# Point defects in crystals that contain copper and their substitution energy and maximum atomic spin moment

I calculated the substitution energy and maximum atomic spin moment of 9 point defects in crystals that contain copper with PBEsol, running Quantum ESPRESSO 7.5, and set out the values in the table below.

| crystal | crystal structure | defect | substitution energy (eV) | max. spin moment of an atom (μB) |
|---|---|---|---|---|
| Cr2CuSe4 | spinel | Fe-doped, cell of 28 atoms | 0.80 | 2.69 |
| Cu2ZnSnS4 | I-42m | W-doped, cell of 40 atoms | 1.45 | 0.81 |
| GaCuSe2 | I-42d | Co-doped, cell of 32 atoms | 1.08 | 1.65 |
| CuPd | CsCl type | Co-doped, cell of 32 atoms | 0.55 | 2.27 |
| YCuO2 | R-3m | Mg-doped, cell of 28 atoms | −0.90 | 0.04 |
| InCuO2 | R-3m | N-doped, cell of 28 atoms | 3.70 | 0.16 |
| ScAlCu2O4 | P-3m1 | N-doped, cell of 32 atoms | 4.58 | 0.18 |
| VCu3Se4 | P-43m | Cl-doped, cell of 32 atoms | 0.59 | 0.80 |
| Cu2O | Pn-3m | Co-doped, cell of 24 atoms | 0.96 | 1.68 |

For these crystals, maximum atomic spin moment and substitution energy seem to vary independently of one another.

For the defect energies, I take the pure elements as the source and sink of atoms and consider only neutral defects.